Calculations with SevenNet-0+D3(BJ) in SevenNet provided the density, mean nearest-neighbour distance and formation energy of 14 crystals that contain nitrogen, which are listed in the table below.

```
crystal,structure,density (g/cm³),mean nearest-neighbour distance (Å),formation energy (eV/atom)
ZrNCl,R-3m,4.5,2.35,-1.9234
YSc4AlN6,Cm,4.6,2.16,-1.8771
Sc6InN7,Immm,5.0,2.23,-1.8104
HfTiBr2N2,P2_1/m,5.9,2.23,-1.7111
YSc2AlN4,I-4m2,4.7,2.16,-1.7103
Sc2GaN3,Immm,5.2,2.16,-1.4966
Zr3N4,I-43d,4.8,2.08,-1.3598
YAlGaN3,I4mm,5.6,1.99,-0.9907
AlB3N4,Pmm2,2.3,1.50,-0.9356
AlGa2N3,P3m1,5.2,1.92,-0.9240
Y3Al2In3N8,Cm,6.5,2.24,-0.8934
Be2SiSnN4,Aem2,4.8,1.78,-0.8430
InB5N6,Amm2,3.2,1.50,-0.6647
AlGaIn2N4,R3m,6.0,2.00,-0.4502
```

With a mean nearest-neighbour distance of 2.23 Å for Sc6InN7 and 2.24 Å for Y3Al2In3N8, the two crystals are almost equal in this respect. Their formation energy, however, is −1.8104 eV/atom and −0.8934 eV/atom. Crystals with a larger mean nearest-neighbour distance tend to have a lower formation energy. The comparison of AlGaIn2N4 with AlB3N4 departs from the trend: the mean nearest-neighbour distance is 2.00 Å for AlGaIn2N4 and 1.50 Å for AlB3N4, but the formation energy is −0.4502 eV/atom and −0.9356 eV/atom, so AlGaIn2N4 has the higher value.